**Computed ionisation energy, electron affinity, band gap and surface energy of films with (010) faces**

The data cover 8 films with (010) faces. Their ionisation energy, electron affinity, band gap and surface energy were computed in VASP at the r2SCAN level.

```json
[
  {"crystal": "YScN2(010)", "crystal structure": "C2/m", "film": "9.9 Å", "ionisation energy (eV)": 3.230, "electron affinity (eV)": 2.2, "band gap (eV)": 1.03, "surface energy (J/m²)": 2.36},
  {"crystal": "ScIn2Cu3O6(010)", "crystal structure": "C2/m", "film": "9.8 Å", "ionisation energy (eV)": 4.376, "electron affinity (eV)": 3.5, "band gap (eV)": 0.87, "surface energy (J/m²)": 1.06},
  {"crystal": "CdSb(010)", "crystal structure": "Pbca", "film": "8.3 Å", "ionisation energy (eV)": 4.670, "electron affinity (eV)": 3.7, "band gap (eV)": 0.95, "surface energy (J/m²)": 0.40},
  {"crystal": "ScInN2(010)", "crystal structure": "Pmc2_1", "film": "6.1 Å", "ionisation energy (eV)": 5.380, "electron affinity (eV)": 3.9, "band gap (eV)": 1.52, "surface energy (J/m²)": 1.36},
  {"crystal": "AlBN2(010)", "crystal structure": "Pmc2_1", "film": "10.1 Å", "ionisation energy (eV)": 5.407, "electron affinity (eV)": 2.9, "band gap (eV)": 2.54, "surface energy (J/m²)": 3.06},
  {"crystal": "Lu2Se3(010)", "crystal structure": "Immm", "film": "8.3 Å", "ionisation energy (eV)": 5.628, "electron affinity (eV)": 3.7, "band gap (eV)": 1.89, "surface energy (J/m²)": 0.48},
  {"crystal": "ZnCdO2(010)", "crystal structure": "Cm", "film": "5.1 Å", "ionisation energy (eV)": 5.911, "electron affinity (eV)": 4.6, "band gap (eV)": 1.36, "surface energy (J/m²)": 1.00},
  {"crystal": "SiO2(010)", "crystal structure": "Cc", "film": "13.1 Å", "ionisation energy (eV)": 6.624, "electron affinity (eV)": 4.3, "band gap (eV)": 2.32, "surface energy (J/m²)": 1.97}
]
```

The band gap ranges from 0.87 eV for ScIn2Cu3O6(010) to 2.54 eV for AlBN2(010). As a rule, a higher ionisation energy comes with a larger band gap. The trend is clear but not strict. ZnCdO2(010) and AlBN2(010) go against this tendency. ZnCdO2(010) has the higher ionisation energy of the two (5.911 eV against 5.407 eV). Yet its band gap is smaller (1.36 eV against 2.54 eV).